### Transverse speed of sound, elastic constant C12 and mean nearest-neighbour distance of crystals of three elements

Using UPET with PET-OMat-S, we calculated the transverse speed of sound, elastic constant C12 and mean nearest-neighbour distance for 11 crystals of three elements. The table shows what came out.

```
crystal            transverse speed of sound (km/s)  C12 (GPa)  mean nearest-neighbour distance (Å)
HfMoN2 (P-6)                                   3.53     221.53                                 2.10
TaWN (P3m1)                                    1.43     218.51                                 2.19
WMoN2 (P-6m2)                                  3.24     206.20                                 2.18
Ti3AlRu2 (P4/mmm)                              3.19     126.78                                 2.67
InFePd6 (P4/mmm)                               2.17     123.23                                 2.75
Hf2TiMo (Heusler)                              1.41     110.11                                 2.91
CuPd2Sb (P3m1)                                 1.56      84.81                                 2.64
ZrTaC (P3m1)                                   2.67      82.11                                 2.24
NiPdBi2 (P-3m1)                                1.67      70.55                                 2.73
LaMg2Ge2 (P-3m1)                               2.31      36.36                                 2.83
AlIn4Sb5 (R3m)                                 1.85      29.98                                 2.82
```

Hf2TiMo has the largest mean nearest-neighbour distance here, 2.91 Å, while HfMoN2 has the smallest mean nearest-neighbour distance, 2.10 Å. On the whole, the elastic constant C12 goes down as the mean nearest-neighbour distance goes up: where the mean nearest-neighbour distance is larger, the elastic constant C12 tends to be lower. Not every pair fits. InFePd6 has a mean nearest-neighbour distance of 2.75 Å and ZrTaC one of 2.24 Å, so the mean nearest-neighbour distance of InFePd6 is larger, but the elastic constant C12 of InFePd6 is higher: 123.23 GPa, compared with 82.11 GPa for ZrTaC.